**Crystals that contain beryllium: mean nearest-neighbour distance and band gap**

This file holds mean nearest-neighbour distance and band gap for 10 crystals that contain beryllium. The values come from r2SCAN calculations run in VASP.

| crystal | mean nearest-neighbour distance (Å) | band gap (eV) |
|---|---|---|
| BeGaPt2 (Heusler) | 2.58 | 0.000 |
| La2BeSb2Se (P-6m2) | 2.73 | 0.693 |
| BeGeP2 (I-42d) | 2.21 | 1.153 |
| Be3CdSe4 (P-43m) | 2.32 | 3.211 |
| BeS (NiAs type) | 2.31 | 1.810 |
| BeAg2SnS4 (I-42m) | 2.28 | 0.795 |
| Ba2BeN2 (I4/mmm) | 2.00 | 1.115 |
| ZnBeTeSe (P3m1) | 2.42 | 1.720 |
| BePbTeC (I2_12_12_1) | 2.13 | 0.000 |
| BeSiN2 (P-6m2) | 1.68 | 0.000 |

The band gap does not follow the mean nearest-neighbour distance in any clear way in these data. The 3 crystals that contain selenium have a mean band gap of 1.875 eV. The others have a mean of 0.696 eV. Be3CdSe4 and BeAg2SnS4 have nearly the same mean nearest-neighbour distance (2.32 Å and 2.28 Å). Their band gap differs clearly: 3.211 eV against 0.795 eV.